The table lists the elastic constant C44 and lattice parameter a of 11 crystals with the rock-salt structure, all calculated with LDA in SIESTA 5.4.2.

| crystal | C44 (GPa) | a (Å) |
|---|---|---|
| SnSb | 17.76 | 6.0755 |
| MgO | 151.73 | 4.1868 |
| MgTe | 32.44 | 5.8864 |
| CaTe | 19.97 | 6.2265 |
| NbC | 183.49 | 4.4359 |
| TaC | 193.79 | 4.4138 |
| InSb | 8.15 | 6.0003 |
| NbGe | 27.57 | 5.1836 |
| CdS | 32.43 | 5.3501 |
| ZnTe | 18.60 | 5.6524 |
| ZrGe | 27.01 | 5.3807 |

The elastic constant C44 ranges from 8.15 GPa for InSb up to 193.79 GPa for TaC. The elastic constant C44 and the lattice parameter a largely run against each other: a higher elastic constant C44 usually comes with a smaller lattice parameter a. One exception is MgTe, which has a higher elastic constant C44 than NbGe (32.44 GPa against 27.57 GPa) but a larger lattice parameter a (5.8864 Å against 5.1836 Å).